# Screening of crystals of space group P4/mmm that contain oxygen by band gap, lattice parameter a and formation energy

The table below lists the band gap, lattice parameter a and formation energy of 9 crystals of space group P4/mmm that contain oxygen, all calculated with r2SCAN in the unnamed code.

```
crystal    band gap (eV)  a (Å)  formation energy (eV/atom)
Ba3ZnP2O            0.80  4.580                     -1.4255
Ti2AlAuO6           0.00  3.811                     -2.0182
CeSnO4              1.17  3.723                     -2.5250
Ba2TiRuO6           0.00  3.997                     -2.7206
SrSc2TiO6           0.32  3.933                     -2.7713
K2TaNbO6            2.00  3.993                     -2.8471
Ba2NbGaO6           0.99  4.030                     -2.9035
SrSc2HfO6           2.05  3.930                     -3.1151
SrSc2ZrO6           1.69  3.938                     -3.1523
```

In this table, the band gap and the lattice parameter a show no clear relation to each other. The mean lattice parameter a is 4.202 Å among the 3 crystals that contain barium and 3.888 Å among the rest.